# Crystals of space group Cmmm: net spin moment per atom and band gap on the k-point mesh

The table lists the net spin moment per atom and band gap on the k-point mesh of 9 crystals of space group Cmmm, calculated with r2SCAN in VASP 6.6.1. The crystal structures come from an earlier relaxation with PBE+U. Gaps under 0.1 eV are given as zero.

```
crystal     net moment per atom (μB)  gap on the k-point mesh (eV)
Ca4VFeO8                        0.00                          0.53
Sr2CaMn4O8                      1.14                          0.00
Sr4NiMoO8                       0.14                          1.17
Ni5AgF12                        0.12                          0.00
CsNi2F7                         0.00                          0.74
Ba2Mn2CuO5                      0.00                          0.00
BaLuV2O6                        0.00                          0.00
La4ZnCoO8                       0.00                          0.91
K2Ta5CrO15                      0.13                          0.46
```

The data give no clear link between the net spin moment per atom and the band gap on the k-point mesh. The results do not tell us whether each of these crystals can be made. Some are known only on paper.